Here are 7 crystals that contain lead with their minimum direct gaps. These values come from PBE calculations run in FLEUR. Before these calculations, the structures had been relaxed with a different method, PBEsol. The mean atomic mass column needs no calculation at all, since the formula fixes it.

| crystal | structure | minimum direct gap (eV) | mean atomic mass (u) |
|---|---|---|---|
| Cd5PbSe4S2 | Cm | 1.397 | 95.77 |
| GePbO4 | Pmn2_1 | 0.328 | 57.30 |
| PbTiO3 | R3m | 2.269 | 60.61 |
| Pb2TeS | R-3m | 0.523 | 143.51 |
| LaNbPb2O6 | Fm-3m | 1.663 | 74.22 |
| LiPb2BiO6 | R3 | 1.243 | 72.63 |
| ZrSn2PbO6 | Fm-3m | 1.814 | 63.18 |

If you sort by minimum direct gap, PbTiO3 comes out on top with 2.269 eV and GePbO4 at the bottom with 0.328 eV. Sorting by mean atomic mass doesn't put the minimum direct gap values in any recognisable order for this table.